Below you will find 10 crystals that contain tin. Their densities of states near the Fermi level were calculated with rVV10, and VASP 6.6.1 was the program used. One detail to keep in mind is that the crystal structures were relaxed with r2SCAN before these calculations were made. The mean atomic mass in the table is not a calculated result. It follows directly from the chemical formula.

| crystal | structure | DOS within 0.2 eV of the Fermi level (states/eV per atom) | mean atomic mass (u) |
|---|---|---|---|
| Nb3Sn | Pm-3n | 1.456 | 99.36 |
| TaSn2 | I4/mcm | 0.592 | 139.46 |
| Sn3Bi | I-42d | 0.515 | 141.28 |
| GeSn3 | I-42d | 0.511 | 107.19 |
| Sn3Sb | I-42d | 0.499 | 119.47 |
| InSn3 | I-42d | 0.450 | 117.74 |
| Ba3Al2Sn2 | Immm | 0.387 | 100.48 |
| Ag5Sn | R32 | 0.276 | 109.68 |
| SiSn2Pb5 | R3m | 0.247 | 162.69 |
| SiSn2C5 | R3m | 0.066 | 40.70 |

Comparing mean atomic mass and density of states near the Fermi level in this table, no clear relation between the two appears. A quick scan shows that the density of states near the Fermi level ranges from 0.066 states/eV per atom for SiSn2C5 up to 1.456 states/eV per atom for Nb3Sn. Compare Nb3Sn and Ba3Al2Sn2: their mean atomic mass is nearly the same (99.36 u and 100.48 u), but their density of states near the Fermi level differs clearly (1.456 states/eV per atom and 0.387 states/eV per atom).